Calculated densities of states near the Fermi level for crystals of space group P4/mmm

For 11 crystals of space group P4/mmm, the densities of states near the Fermi level given below were obtained from PBEsol calculations performed in GPAW. The mean atomic mass requires no calculation, since it is fixed by the chemical formula.

\begin{tabular}{lrr}
\hline
crystal & DOS within 0.2 eV of the Fermi level (states/eV per atom) & mean atomic mass (u) \\
\hline
CoCu6Pt & 0.793 & 79.4 \\
Al4PtRh & 0.425 & 67.7 \\
Al5Co & 0.425 & 32.3 \\
MnFe2Co & 1.117 & 56.4 \\
CoWSi4 & 0.278 & 59.2 \\
La2Ti2SeO5 & 0.366 & 53.3 \\
ZnSnS2 & 0.225 & 62.1 \\
Al3Pt & 0.323 & 69.0 \\
MnCu3N & 0.454 & 51.9 \\
Al2FeRu & 0.942 & 52.7 \\
CaHfCd6 & 0.584 & 111.6 \\
\hline
\end{tabular}

The table reveals no consistent connection between mean atomic mass and density of states near the Fermi level. Among the entries, the highest density of states near the Fermi level belongs to MnFe2Co, at 1.117 states/eV per atom, and the lowest to ZnSnS2, at 0.225 states/eV per atom. Although the mean atomic mass of La2Ti2SeO5 (53.3 u) is close to that of Al2FeRu (52.7 u), the density of states near the Fermi level is 0.366 states/eV per atom for La2Ti2SeO5 and 0.942 states/eV per atom for Al2FeRu.